# Computed density and volume per atom, crystals that contain strontium

The table lists the density and volume per atom of 18 crystals that contain strontium, calculated with SevenNet-l3i5 in SevenNet. Unlike the other values, the mean atomic mass comes directly from the formula.

| crystal | mean atomic mass (u) | density (g/cm³) | volume per atom (Å³) |
|---|---|---|---|
| SrCdPb2S6 (I-42m) | 81 | 4.776 | 28.05 |
| SrCaPb2S6 (I-42m) | 73 | 4.355 | 28.01 |
| SrHgO2 (R-3m) | 80 | 6.293 | 21.12 |
| SrScSi4 (I-4m2) | 41 | 3.323 | 20.40 |
| Sr2Ti2Sb2OF2 (I4/mmm) | 63 | 5.213 | 20.12 |
| BaSrZrHfO6 (P4_2/mmc) | 59 | 6.621 | 14.81 |
| SrPdO2 (P4/mmm) | 57 | 6.383 | 14.70 |
| Ba2SrSn3O9 (Cmmm) | 57 | 6.620 | 14.42 |
| SrZrO3 (I4/mcm) | 45 | 5.234 | 14.39 |
| Sr3TiRuO7 (I4mm) | 44 | 5.423 | 13.37 |
| Sr2ZrTiO6 (P4/mcc) | 41 | 5.103 | 13.35 |
| SrCaNb2O6 (Imm2) | 41 | 5.154 | 13.19 |
| Sr2MgWO6 (Fm-3m) | 48 | 6.157 | 12.93 |
| Sr2FePtO6 (P4/mmm) | 52 | 6.842 | 12.67 |
| Sr2TaAlO6 (P4/mmm) | 48 | 6.420 | 12.39 |
| SrCaRu2O6 (P4/mmm) | 43 | 5.710 | 12.38 |
| SrCaTi2O6 (I-42m) | 32 | 4.468 | 11.87 |
| Sr2MgB2O6 (C2/m) | 29 | 4.085 | 11.72 |

Most crystals with a higher mean atomic mass also have a larger volume per atom, with some exceptions. Compare Sr2FePtO6 and SrScSi4. With 52 u, the mean atomic mass of Sr2FePtO6 is higher than the 41 u of SrScSi4, yet its volume per atom, 12.67 Å³, is smaller than 20.40 Å³. For SrCdPb2S6 the mean atomic mass is 81 u, for SrHgO2 it is 80 u, almost the same. The volume per atom, by contrast, is 28.05 Å³ for SrCdPb2S6 and 21.12 Å³ for SrHgO2. The mean volume per atom is 14.23 Å³ among the 15 crystals that contain oxygen and 25.49 Å³ among the others. SrCdPb2S6 has the largest volume per atom in the table (28.05 Å³), and Sr2MgB2O6 has the smallest volume per atom (11.72 Å³).